**Density, band gap and mean nearest-neighbour distance of crystals that contain boron from calculation**

For 13 crystals that contain boron I calculated the density, band gap and mean nearest-neighbour distance with optB88-vdW, running the calculations in SIESTA 5.4.2. The results are in the table that follows. The mean atomic mass is not a result of the calculations. It follows from the formula.

```
crystal,density (g/cm³),band gap (eV),mean atomic mass (u),mean nearest-neighbour distance (Å)
Ni3B (Pnma),8.196,0.0,46.7,2.03
BP (P6_3/mmc),2.120,0.0,20.9,1.88
ScB3N4 (Imm2),2.641,0.0,16.7,1.54
CaSiBN (P4/nmm),2.963,0.0,23.2,1.87
TaB2 (P6/mmm),12.055,0.0,67.5,2.01
Ga3InB2N6 (P3m1),5.615,1.0,35.8,1.79
BP (zinc blende),2.855,1.5,20.9,1.99
BAs (wurtzite),4.960,1.5,42.9,2.10
AlB3N4 (Imm2),2.346,2.3,14.4,1.51
AlBN2 (P-6m2),2.423,3.0,16.5,1.67
BaScAlB2O7 (R3),2.897,4.4,28.6,1.59
Al5BN6 (P31m),3.223,4.6,19.1,1.78
AlB5N6 (P31m),3.386,5.4,13.8,1.60
```

The mean nearest-neighbour distance ranges from 1.51 Å for AlB3N4 to 2.10 Å for BAs. As a tendency, the mean atomic mass and the mean nearest-neighbour distance rise together in this table. Compare Ga3InB2N6 with BP (zinc blende). Although Ga3InB2N6 has the higher mean atomic mass, 35.8 u against 20.9 u, its mean nearest-neighbour distance of 1.79 Å is smaller than that of BP (zinc blende), 1.99 Å.